This table summarizes calculated values of substitution energy and distance to the site's neighbours for 12 lead-doped crystals. Each value comes from PET-MAD-S 1.6, as implemented in UPET.

```
crystal      crystal structure                             defect  substitution energy (eV)  mean distance to neighbours (Å)
TaNbC2                    Pmma         Pb-doped, cell of 32 atoms                       7.1                             2.39
AlGaIn2Sb4                P3m1         Pb-doped, cell of 32 atoms                       0.8                             2.91
Al                      I4/mmm         Pb-doped, cell of 36 atoms                       1.5                             2.98
AlPt3               Cu3Au type         Pb-doped, cell of 32 atoms                       2.6                             2.85
MgSc                 CsCl type         Pb-doped, cell of 32 atoms                      -1.5                             3.11
Ti4O5                     I4/m         Pb-doped, cell of 36 atoms                       5.7                             2.41
ScBi2SbTe6                   –  Pb-doped, sheet, cell of 20 atoms                      -0.3                             3.23
HfTa2Nb3N6                Amm2         Pb-doped, cell of 24 atoms                       5.6                             2.45
AlGa2In2As5                R3m         Pb-doped, cell of 30 atoms                       1.3                             2.68
TiTaAl8                   P2/m         Pb-doped, cell of 40 atoms                       1.6                             2.96
Ga2InSb2As                P3m1         Pb-doped, cell of 24 atoms                       0.8                             2.85
Ga5Pd                   I4/mcm         Pb-doped, cell of 24 atoms                       1.3                             2.73
```

The distance to the site's neighbours and the substitution energy broadly move in opposite directions: where the distance to the site's neighbours is larger, the substitution energy is usually lower. Among the departures from this tendency is Pb-doped Al. Its distance to the site's neighbours of 2.98 Å exceeds the 2.85 Å of Pb-doped Ga2InSb2As, whereas its substitution energy (1.5 eV) is higher than the 0.8 eV found for Pb-doped Ga2InSb2As. The highest substitution energy in the table belongs to Pb-doped TaNbC2 (7.1 eV), and the lowest to Pb-doped MgSc (-1.5 eV). The defects considered here are neutral, and their energies refer to atoms exchanged with the pure elements.